Using UPET at the PET-OMat-S level, we have calculated the volume per atom and density of 8 crystals that contain phosphorus, and the table below sets them side by side. The mean atomic mass listed in the table follows from the formula of each crystal and does not depend on the calculations.

| crystal | volume per atom (Å³) | density (g/cm³) | mean atomic mass (u) |
|---|---|---|---|
| TiCrP (P-62m) | 12.76 | 5.677 | 43.6 |
| Al7InP4N4 (Cm) | 15.62 | 3.213 | 30.2 |
| InBAsP (P222_1) | 19.40 | 4.954 | 57.9 |
| Sc2AsP (P4/mmm) | 19.75 | 4.115 | 49.0 |
| GaAlP2 (Pmn2_1) | 20.89 | 3.153 | 39.7 |
| MgSnP2 (Ima2) | 21.97 | 3.872 | 51.2 |
| Cu2SiP2Cl2 (Fmm2) | 23.29 | 2.934 | 41.1 |
| K4P3 (Cmcm) | 30.88 | 1.915 | 35.6 |

Of the crystals in the table, K4P3 has the largest volume per atom, 30.88 Å³, and TiCrP the smallest, 12.76 Å³. The table suggests that the volume per atom generally runs against the density: crystals whose density is higher mostly have a volume per atom that is smaller. Sc2AsP is one case that doesn't fit. Its density of 4.115 g/cm³ is higher than the 3.213 g/cm³ of Al7InP4N4. Its volume per atom of 19.75 Å³ is larger than the 15.62 Å³ of Al7InP4N4. Here Sc2AsP is denser than Al7InP4N4 in spite of its larger volume per atom. The explanation is the mean atomic mass, 49.0 u for Sc2AsP against 30.2 u for Al7InP4N4, since density is this mass divided by the volume per atom.